**Comparing point defects in crystals that contain aluminium by maximum atomic spin moment, gap between filled and empty levels and substitution energy**

Here are 6 point defects in crystals that contain aluminium with their maximum atomic spin moment, gap between filled and empty levels and substitution energy. Every value comes from a PBEsol calculation run in Quantum ESPRESSO 7.5.

```json
[
  {"crystal": "SrLaAlO4", "crystal structure": "I4mm", "defect": "Pb-doped, cell of 35 atoms", "max. spin moment of an atom (μB)": 0.172, "gap between filled and empty levels (eV)": 0.19, "substitution energy (eV)": 8.757},
  {"crystal": "GaAlN2", "crystal structure": "Pmc2_1", "defect": "Hg-doped, cell of 32 atoms", "max. spin moment of an atom (μB)": 0.167, "gap between filled and empty levels (eV)": 0.00, "substitution energy (eV)": 5.096},
  {"crystal": "Al2GaF9", "crystal structure": "Cmmm", "defect": "O-doped, cell of 24 atoms", "max. spin moment of an atom (μB)": 0.718, "gap between filled and empty levels (eV)": 0.67, "substitution energy (eV)": 3.817},
  {"crystal": "Al2GaInO6", "crystal structure": "Cm", "defect": "Cd-doped, cell of 30 atoms", "max. spin moment of an atom (μB)": 0.144, "gap between filled and empty levels (eV)": 0.00, "substitution energy (eV)": 6.355},
  {"crystal": "Al2GaN3", "crystal structure": "Cm", "defect": "Pb-doped, cell of 36 atoms", "max. spin moment of an atom (μB)": 0.160, "gap between filled and empty levels (eV)": 0.00, "substitution energy (eV)": 6.314},
  {"crystal": "LaAlO3", "crystal structure": "I4/mcm", "defect": "Hg-doped, cell of 40 atoms", "max. spin moment of an atom (μB)": 0.239, "gap between filled and empty levels (eV)": 0.12, "substitution energy (eV)": 10.654}
]
```

Here maximum atomic spin moment and gap between filled and empty levels go hand in hand. Where the maximum atomic spin moment is larger, the gap between filled and empty levels is usually larger too. Not every crystal fits. Hg-doped LaAlO3 has a maximum atomic spin moment of 0.239 μB and Pb-doped SrLaAlO4 one of 0.172 μB, so the maximum atomic spin moment of Hg-doped LaAlO3 is larger. Yet the gap between filled and empty levels of Hg-doped LaAlO3 is smaller: 0.12 eV against 0.19 eV.

The defects here are neutral, and their energies refer to atoms exchanged with the pure elements.